Listed are 11 crystals that contain silicon together with their band gaps. The values were calculated in GPAW 26.7.0 with r2SCAN. The mean atomic mass in the table is not a result of the calculations but follows directly from the chemical formula.

| crystal | structure | band gap (eV) | mean atomic mass (u) |
|---|---|---|---|
| SrScSi4 | I-4m2 | 0.00 | 41 |
| SiGe2C | Cm | 0.00 | 46 |
| IrSi | Pnma | 0.00 | 110 |
| Si4Ge11Sn | Pm | 0.23 | 64 |
| SiGe7 | P-43m | 0.49 | 67 |
| Si9Pb | I-4 | 0.67 | 46 |
| Si7Ge | C2/m | 0.75 | 34 |
| Si5SnC6 | P3m1 | 1.26 | 28 |
| TiSiO4 | P2_1/c | 1.92 | 23 |
| SiAs2O7 | P6_3/m | 4.16 | 29 |
| Si5GeN8 | I-4 | 4.29 | 23 |

The mean atomic mass and the band gap tend to move in opposite directions: where the mean atomic mass is higher, the band gap is mostly smaller. The tendency does not hold for SiGe7 and SrScSi4. With a mean atomic mass of 67 u, SiGe7 exceeds SrScSi4 (41 u) in this respect, but its band gap of 0.49 eV is larger than that of SrScSi4, which is 0.00 eV.